Point defects in crystals that contain aluminium: maximum shift of a host atom and outward shift of the neighbours

The maximum shift of a host atom and outward shift of the neighbours of 14 point defects in crystals that contain aluminium in this table come from GFN1-xTB calculations in tblite 0.8.0.

| crystal | crystal structure | defect | max. shift of a host atom (Å) | mean outward shift of neighbours (Å) |
|---|---|---|---|---|
| Al6AsP5 | P-4m2 | As-on-P antisite (site 3 of 3), cell of 48 atoms | 0.05 | 0.052 |
| Al4Ga4As3P5 | Cm | As-on-P antisite (site 1 of 5), cell of 32 atoms | 0.05 | 0.042 |
| Al2GaAs3 | I-4m2 | Al-on-Ga antisite, cell of 30 atoms | 0.07 | -0.068 |
| Al3BAs2P2 | P3m1 | P-on-Al antisite (next to 4 As), cell of 32 atoms | 0.19 | 0.159 |
| Al2GaInP4 | Pm | Al-on-In antisite, cell of 32 atoms | 0.24 | -0.216 |
| Al5Ga2As7 | C2 | Ga vacancy, cell of 27 atoms | 0.27 | -0.254 |
| Al2GaAs2P | P3m1 | As-on-Al antisite (next to 3 As and 1 P), cell of 24 atoms | 0.29 | 0.199 |
| Al4GaP5 | R3m | P-on-Al antisite (site 2 of 4), cell of 30 atoms | 0.32 | 0.031 |
| AlGa2As2P | Imm2 | P-on-Ga antisite, cell of 30 atoms | 0.34 | 0.042 |
| AlIn3P4 | P-4m2 | P-on-In antisite (site 1 of 2), cell of 32 atoms | 0.37 | -0.370 |
| Al4As3P | Pmm2 | As-on-Al antisite (next to 2 As and 2 P), cell of 32 atoms | 0.44 | 0.112 |
| Al2In2As3P | R3m | In vacancy (next to 1 As and 3 P), cell of 31 atoms | 0.72 | -0.336 |
| AlGa4SbAs4 | Cm | Sb-on-Ga antisite (site 1 of 4), cell of 30 atoms | 0.77 | 0.212 |
| AlGa2As3 | Imm2 | As vacancy (next to 1 Al and 3 Ga), cell of 29 atoms | 0.78 | -0.337 |

The outward shift of the neighbours does not follow the maximum shift of a host atom in any clear way here. The Sb-on-Ga antisite in AlGa4SbAs4 and the As vacancy in AlGa2As3 match in maximum shift of a host atom (0.77 Å against 0.78 Å) but not in outward shift of the neighbours (0.212 Å against -0.337 Å).